The table lists the band gaps of 10 crystals of three elements, calculated with HSEsol in VASP. All calculations use structures relaxed earlier with PBE. The formula, not the calculation, gives the mean atomic mass.

```
crystal,structure,mean atomic mass (u),band gap (eV)
ScPO4,I4_1/amd,23,6.6
MgTiO3,R-3,24,5.2
HfTi3O8,P2,38,4.2
YGaN2,P3m1,47,1.9
Y3GaN4,P3m1,49,1.7
SrSnO3,Imma,51,3.0
Ga3AlAs4,P3m1,67,1.1
CuAgBr2,R3m,83,1.9
In2CdSe4,Aem2,94,1.5
TaTl3Se4,I-43m,139,2.9
```

Crystals with a higher mean atomic mass mostly have a smaller band gap. TaTl3Se4 and Y3GaN4 run against the tendency. TaTl3Se4 has the higher mean atomic mass, 139 u against 49 u, yet the larger band gap, 2.9 eV against 1.7 eV. The band gap averages 4.8 eV among the 4 crystals that contain oxygen and 1.8 eV among the others.